# Density, mean nearest-neighbour distance and maximum zone-centre phonon frequency without LO shift in a set of crystals of two elements

The table below lists the density, mean nearest-neighbour distance and maximum zone-centre phonon frequency without LO shift of 13 crystals of two elements, all calculated with HSE06 in the unnamed code.

| crystal | structure | density (g/cm³) | mean nearest-neighbour distance (Å) | max. phonon at Γ, no LO shift (cm⁻¹) |
|---|---|---|---|---|
| Cu3Sn | Pmmn | 8.91 | 2.6596 | 205.84 |
| Zr3In | I4/mmm | 7.16 | 3.0837 | 210.90 |
| NiPt | CsCl type | 16.43 | 2.5539 | 226.13 |
| WMo3 | Fm-3m | 12.62 | 2.7215 | 238.09 |
| Ni3Sn4 | C2/m | 8.78 | 2.5734 | 245.14 |
| NbV3 | P4/mmm | 7.14 | 2.6482 | 256.53 |
| CoMo | CsCl type | 9.53 | 2.5979 | 258.39 |
| Al3Au5 | Cmmm | 13.42 | 2.7183 | 282.91 |
| PbS2 | Fd-3m | 5.72 | 2.6639 | 290.00 |
| Sc4O | Pm-3m | 3.43 | 2.4698 | 295.95 |
| SiGe | P6_3mc | 3.91 | 2.4004 | 423.20 |
| NbSi2 | Fddd | 5.68 | 2.5343 | 443.32 |
| Al2Ru | Fddd | 6.30 | 2.5596 | 479.38 |

On the whole, crystals with a higher density have a lower maximum zone-centre phonon frequency without LO shift, though there are exceptions. The tendency does not always hold. For Al3Au5 the density is 13.42 g/cm³, for Zr3In it is 7.16 g/cm³. The maximum zone-centre phonon frequency without LO shift of Al3Au5 is 282.91 cm⁻¹, which is higher than the 210.90 cm⁻¹ of Zr3In. Of all the crystals listed, Al2Ru has the highest maximum zone-centre phonon frequency without LO shift (479.38 cm⁻¹) and Cu3Sn the lowest (205.84 cm⁻¹).